LDA calculations in GPAW gave the band gaps listed here for 9 crystals of space group R3 that contain oxygen. All crystal structures had been relaxed with another method, PBE, before these runs. The mean atomic mass column is derived from the formula, not computed. Band gaps from LDA are usually smaller than measured ones. Calculations of this kind do not show whether all of these crystals can be made, and some exist only on paper.

| crystal | mean atomic mass (u) | band gap (eV) |
|---|---|---|
| Na2Sb2S3O3 | 43 | 0.00 |
| GaIn3O6 | 51 | 1.03 |
| MgTi2GeO6 | 29 | 1.70 |
| Ga3InO6 | 42 | 1.75 |
| MgZnSiSnO6 | 33 | 2.59 |
| Li2NbSbO6 | 32 | 2.85 |
| Mg2SiSnO6 | 29 | 3.31 |
| Sc3GaO6 | 30 | 4.10 |
| Sc3AlO6 | 26 | 4.22 |

On the whole, the band gap is smaller where the mean atomic mass is higher. Li2NbSbO6 goes against this: its mean atomic mass is higher than that of MgTi2GeO6 (32 u against 29 u), yet its band gap is larger (2.85 eV against 1.70 eV). At 4.22 eV, the band gap of Sc3AlO6 is the largest in the table. At 0.00 eV, that of Na2Sb2S3O3 is the smallest.